The table below lists the gap between filled and empty levels and defect formation energy of 15 point defects in crystals that contain tin, all calculated with PBE+D3(BJ) in VASP.

```json
[
  {"crystal": "GeSnO4", "crystal structure": "Cmmm", "defect": "Sn-on-Ge antisite, cell of 24 atoms", "gap between filled and empty levels (eV)": 1.08, "defect formation energy (eV)": -0.21},
  {"crystal": "PtSnS4", "crystal structure": "P2/m", "defect": "S vacancy (next to 1 Pt and 2 Sn), cell of 23 atoms", "gap between filled and empty levels (eV)": 0.86, "defect formation energy (eV)": 1.83},
  {"crystal": "SnSeS", "crystal structure": "P-3m1", "defect": "Se-on-S antisite, cell of 24 atoms", "gap between filled and empty levels (eV)": 0.74, "defect formation energy (eV)": 0.21},
  {"crystal": "HfSn2Se2S4", "crystal structure": "P3m1", "defect": "Se-on-Sn antisite (next to 3 S and 3 Se), cell of 36 atoms", "gap between filled and empty levels (eV)": 0.64, "defect formation energy (eV)": 1.74},
  {"crystal": "PtSnSe2S2", "crystal structure": "Pm", "defect": "Se vacancy (next to 1 Pt and 2 Sn), cell of 23 atoms", "gap between filled and empty levels (eV)": 0.53, "defect formation energy (eV)": 1.41},
  {"crystal": "ZrSn2Se2S4", "crystal structure": "P3m1", "defect": "S-on-Se antisite (next to 3 Sn), cell of 36 atoms", "gap between filled and empty levels (eV)": 0.51, "defect formation energy (eV)": -0.32},
  {"crystal": "TiSnS4", "crystal structure": "P-3m1", "defect": "S-on-Sn antisite, cell of 24 atoms", "gap between filled and empty levels (eV)": 0.32, "defect formation energy (eV)": 2.47},
  {"crystal": "PtSn2S6", "crystal structure": "P-3m1", "defect": "Pt vacancy, cell of 35 atoms", "gap between filled and empty levels (eV)": 0.31, "defect formation energy (eV)": 3.77},
  {"crystal": "SnSe2", "crystal structure": "P6_3mc", "defect": "H interstitial, −3% biaxial strain in the (0001) plane, cell of 25 atoms", "gap between filled and empty levels (eV)": 0.00, "defect formation energy (eV)": 0.60},
  {"crystal": "HfSnS4", "crystal structure": "P-3m1", "defect": "Sn-on-S antisite (next to 3 Sn), cell of 24 atoms", "gap between filled and empty levels (eV)": 0.00, "defect formation energy (eV)": 2.00},
  {"crystal": "HfSn2Se6", "crystal structure": "C2/m", "defect": "Cu interstitial, cell of 28 atoms", "gap between filled and empty levels (eV)": 0.00, "defect formation energy (eV)": 0.00},
  {"crystal": "SnS2", "crystal structure": "CdI2 type", "defect": "F interstitial, cell of 28 atoms", "gap between filled and empty levels (eV)": 0.00, "defect formation energy (eV)": -0.90},
  {"crystal": "TiSn3Se8", "crystal structure": "P-3m1", "defect": "Cu interstitial, cell of 37 atoms", "gap between filled and empty levels (eV)": 0.00, "defect formation energy (eV)": 0.44},
  {"crystal": "SnBi2Sb2Te7", "crystal structure": "P-3m1", "defect": "Sn-on-Bi antisite, cell of 36 atoms", "gap between filled and empty levels (eV)": 0.00, "defect formation energy (eV)": 0.10},
  {"crystal": "ZrSn3Se5S3", "crystal structure": "Pm", "defect": "Zr interstitial, cell of 25 atoms", "gap between filled and empty levels (eV)": 0.00, "defect formation energy (eV)": -2.76}
]
```

I don't see any clear relation between defect formation energy and gap between filled and empty levels in this table. Mean defect formation energy: 2.34 eV for the 3 crystals that contain platinum, 0.28 eV for all others.

Defect energies are given for neutral defects, with atoms exchanged with the pure elements.